Calculated distance to the site's neighbours and density of states near the Fermi level of point defects in crystals that contain tellurium

For each of 8 point defects in crystals that contain tellurium, the distance to the site's neighbours and density of states near the Fermi level were calculated using PBEsol as implemented in VASP 6.6.1, and the results are collected in the following table.

```
crystal,crystal structure,defect,mean distance to neighbours (Å),DOS within 0.4 eV of the Fermi level (states/eV per atom)
InAuTe2,R3m,"Br-doped, cell of 28 atoms",3.10,0.23
WTe2,–,"12.5% Br, sheet",2.73,0.22
ScTe,P6_3/mmc,25% W,2.74,0.70
GeSb2Te4,R-3m,"As-doped, cell of 28 atoms",2.96,0.39
TlCu2Te2,I4/mmm,"Mn-doped, cell of 25 atoms",2.72,0.35
NbWTe2S2,–,"25% Ta, sheet",2.60,0.66
PdTeSe,P3m1,11.1% P,2.45,0.43
HfTeS2,–,"12.5% Cl, sheet",2.59,0.15
```

The values of distance to the site's neighbours span the interval between 2.45 Å, for PdTeSe with 11.1% P, and 3.10 Å, for Br-doped InAuTe2. Within this set, the distance to the site's neighbours shows no systematic dependence on the density of states near the Fermi level.